Table of distance to the site's neighbours and density of states near the Fermi level for zirconium-doped crystals

Listed here are 16 zirconium-doped crystals with their distance to the site's neighbours and density of states near the Fermi level. These are calculated values, obtained with HSE06 in the unnamed code, not measurements.

| crystal | crystal structure | defect | mean distance to neighbours (Å) | DOS within 0.4 eV of the Fermi level (states/eV per atom) |
|---|---|---|---|---|
| MoP2 | Cmc2_1 | Zr-doped, cell of 36 atoms | 2.581 | 0.135 |
| Ti2N | I4_1/amd | Zr-doped, cell of 30 atoms | 2.180 | 0.306 |
| W2B | I4/mcm | Zr-doped, cell of 24 atoms | 2.802 | 0.396 |
| Ta2GaC | P6_3/mmc | Zr-doped, cell of 32 atoms | 2.250 | 0.286 |
| Ti3Pd5 | P4/mmm | Zr-doped, cell of 32 atoms | 2.965 | 0.462 |
| NbCr2 | cubic Laves | Zr-doped, cell of 24 atoms | 2.903 | 0.602 |
| TiSe | NiAs type | Zr-doped, cell of 36 atoms | 2.648 | 0.406 |
| Ta15W | Pm-3m | Zr-doped, cell of 32 atoms | 2.955 | 1.059 |
| Ti2Pd | I4/mmm | Zr-doped, cell of 27 atoms | 2.981 | 0.512 |
| Ir | fcc | Zr-doped, cell of 27 atoms | 2.708 | 0.655 |
| Ti7TaC4 | R3m | Zr-doped, cell of 48 atoms | 2.234 | 0.307 |
| TiAlCu2 | Heusler | Zr-doped, cell of 32 atoms | 2.695 | 0.325 |
| IrO2 | P4_2/mnm | Zr-doped, cell of 24 atoms | 2.047 | 0.330 |
| TiAl3 | Cu3Au type | Zr-doped, cell of 32 atoms | 2.850 | 0.433 |
| PtSi | Pnma | Zr-doped, cell of 32 atoms | 2.757 | 0.227 |
| Hf4Co7Ge6 | Im-3m | Zr-doped, cell of 34 atoms | 2.778 | 0.419 |

As a rule, crystals with a higher density of states near the Fermi level also have a larger distance to the site's neighbours, though the tendency is not strict. Zr-doped IrO2 and Zr-doped PtSi show an exception. The density of states near the Fermi level is higher for Zr-doped IrO2 (0.330 states/eV per atom, against 0.227 states/eV per atom for Zr-doped PtSi), yet the distance to the site's neighbours of Zr-doped IrO2 is smaller: 2.047 Å against 2.757 Å. Zr-doped TiAlCu2 and Zr-doped IrO2 have nearly the same density of states near the Fermi level (0.325 states/eV per atom and 0.330 states/eV per atom), but clearly different distances to the site's neighbours: 2.695 Å and 2.047 Å.